**Table of substitution energy, distance to the site's neighbours and change in volume per atom for tin-doped crystals that contain ruthenium**

Below are substitution energy, distance to the site's neighbours and change in volume per atom of 8 tin-doped crystals that contain ruthenium. We calculated them with UPET at the PET-OMAD-S level.

```
crystal     crystal structure                      defect  substitution energy (eV)  mean distance to neighbours (Å)  change in volume (%)
RuBiO3                    R3c  Sn-doped, cell of 30 atoms                    -0.321                           2.2955                 -1.21
RuP3                      P-1  Sn-doped, cell of 48 atoms                     2.102                           2.4339                  1.64
RuAs2                    Pnnm  Sn-doped, cell of 24 atoms                     0.849                           2.5997                  1.72
RuSi                CsCl type  Sn-doped, cell of 32 atoms                     2.108                           2.6121                  2.19
TiNbAl2Ru4               R-3m  Sn-doped, cell of 32 atoms                     0.880                           2.6490                  0.26
Ru4AsP                   P4mm  Sn-doped, cell of 24 atoms                     1.048                           2.6748                  1.87
NbAlRu2               Heusler  Sn-doped, cell of 32 atoms                     1.350                           2.7030                  1.21
Al4CuRu                  R-3m  Sn-doped, cell of 24 atoms                     0.168                           2.8146                  1.15
```

Where the substitution energy is higher, the change in volume per atom is usually larger too. Sn-doped RuP3 and Sn-doped Ru4AsP go against this tendency. Sn-doped RuP3 has the higher substitution energy (2.102 eV against 1.048 eV), but its change in volume per atom is smaller (1.64 % against 1.87 %).

We treat the defects as neutral. Defect energies refer to exchange of atoms with the pure elements.